Point defects in crystals that contain rhodium: distance to the site's neighbours, change in volume per atom and density of states near the Fermi level

For this report, 14 point defects in crystals that contain rhodium were studied. Their distance to the site's neighbours, change in volume per atom and density of states near the Fermi level, as calculated with PBEsol in Quantum ESPRESSO 7.5, are shown in the table.

| crystal | crystal structure | defect | mean distance to neighbours (Å) | change in volume (%) | DOS within 0.4 eV of the Fermi level (states/eV per atom) |
|---|---|---|---|---|---|
| Rh2As | antifluorite | 25% Sb | 2.56 | 4.1 | 0.4 |
| YRh2 | cubic Laves | 25% La | 3.15 | 1.6 | 0.7 |
| Zr2Rh | I4/mcm | Au-doped, cell of 24 atoms | 2.83 | 0.7 | 1.2 |
| Ti2Ga2PtRh | P-6m2 | 16.7% Nb | 2.83 | 0.7 | 0.6 |
| Li4RhH4 | I4/m | N-doped, cell of 36 atoms | 1.88 | 0.5 | 0.1 |
| Pt3Rh | P4/mmm | Pd-doped, +2.4% biaxial strain in the (001) plane, cell of 32 atoms | 2.76 | -0.1 | 1.6 |
| LaRhAs | I4_1md | 25% Si | 2.32 | -0.3 | 0.6 |
| Rh | fcc | Fe-doped, cell of 27 atoms | 2.65 | -0.5 | 1.3 |
| Rh4SbAs | R-3m | 14.3% P | 2.41 | -0.6 | 0.4 |
| ScRh3B | Pm-3m | 25% Ti | 2.82 | -0.9 | 0.5 |
| CuRh2Se4 | spinel | 12.5% As | 2.40 | -1.2 | 0.3 |
| Rh3Pb2Se2 | R-3m | As-doped, cell of 28 atoms | 2.65 | -1.2 | 0.5 |
| Al6Ni5Rh | P4/mmm | 16.7% Si | 2.39 | -1.2 | 0.4 |
| RhTe2 | Pa-3 | As-doped, cell of 24 atoms | 2.60 | -1.5 | 0.6 |

Looking at the distance to the site's neighbours, the two ends of the range are YRh2 with 25% La with 3.15 Å and N-doped Li4RhH4 with 1.88 Å. There is a general tendency for the density of states near the Fermi level and the distance to the site's neighbours to rise together, so a higher density of states near the Fermi level usually comes with a larger distance to the site's neighbours. LaRhAs with 25% Si departs from this tendency: its density of states near the Fermi level is higher than that of Rh2As with 25% Sb (0.6 states/eV per atom against 0.4 states/eV per atom), yet its distance to the site's neighbours is smaller (2.32 Å against 2.56 Å). The same kind of deviation appears for Fe-doped Rh and Ti2Ga2PtRh with 16.7% Nb. The density of states near the Fermi level of Fe-doped Rh is higher (1.3 states/eV per atom against 0.6 states/eV per atom), while its distance to the site's neighbours, 2.65 Å, is smaller than the value of 2.83 Å for Ti2Ga2PtRh with 16.7% Nb.